Heat capacity at 300 K, elastic constant C12 and density of states near the Fermi level for a set of crystals of space group P4/mmm

The heat capacity at 300 K, elastic constant C12 and density of states near the Fermi level given here for 7 crystals of space group P4/mmm came from PBEsol calculations run in VASP.

| crystal | isobaric heat capacity at 300 K (J/(K·mol of atoms)) | C12 (GPa) | DOS within 0.2 eV of the Fermi level (states/eV per atom) |
|---|---|---|---|
| AlPt5P | 24.1 | 236.5 | 0.1 |
| Al3Cu2Ru | 23.1 | 123.7 | 0.2 |
| TaNbB2 | 18.1 | 215.2 | 0.2 |
| Ta3NbC4 | 18.6 | 278.4 | 0.3 |
| Hg2Ir | 24.9 | 38.0 | 0.5 |
| TaCo2Rh | 24.2 | 219.9 | 0.8 |
| Ta3Nb | 25.3 | 158.8 | 1.4 |

Ta3Nb came out with the highest heat capacity at 300 K (25.3 J/(K·mol of atoms)), while TaNbB2 had the lowest (18.1 J/(K·mol of atoms)). In most pairs of crystals, the one with the higher heat capacity at 300 K also had the higher density of states near the Fermi level.

Not every pair followed it. AlPt5P had a higher heat capacity at 300 K than Ta3NbC4 (24.1 J/(K·mol of atoms) against 18.6 J/(K·mol of atoms)), but a density of states near the Fermi level of 0.1 states/eV per atom, which was lower than the 0.3 states/eV per atom of Ta3NbC4. With almost equal heat capacities at 300 K, 24.1 J/(K·mol of atoms) for AlPt5P and 24.2 J/(K·mol of atoms) for TaCo2Rh, the two crystals still differed clearly in density of states near the Fermi level: 0.1 states/eV per atom against 0.8 states/eV per atom.